**Crystals of space group Cmcm that contain antimony: volume per atom, maximum atomic spin moment and formation energy**

The values in the following table, the volume per atom, maximum atomic spin moment and formation energy of 10 crystals of space group Cmcm that contain antimony, were obtained from PBE calculations in VASP.

| crystal | volume per atom (Å³) | max. spin moment of an atom (μB) | formation energy (eV/atom) |
|---|---|---|---|
| Rb2Zn4FeSb4 | 26.8 | 2.9 | -0.12 |
| Cs2Fe5Sb4 | 24.4 | 2.7 | 0.11 |
| CrCo2BSb | 12.6 | 2.4 | 0.08 |
| Cr3BSb | 13.3 | 1.7 | 0.15 |
| HfV2Sb3 | 20.1 | 0.5 | -0.15 |
| BaNi5Sb3 | 18.6 | 0.0 | -0.37 |
| RbKNiSb2 | 33.2 | 0.0 | -0.35 |
| Rb3NiSb4 | 40.8 | 0.0 | -0.18 |
| La2Ni2Pd7Sb3 | 18.8 | 0.0 | -0.64 |
| Cs2NiSb2 | 38.7 | 0.0 | -0.35 |

The formation energy and the maximum atomic spin moment largely go together: a higher formation energy usually comes with a larger maximum atomic spin moment. Cr3BSb and Rb2Zn4FeSb4 provide a counterexample. The formation energy of Cr3BSb is higher (0.15 eV/atom against -0.12 eV/atom), but the maximum atomic spin moment of Cr3BSb is smaller (1.7 μB against 2.9 μB).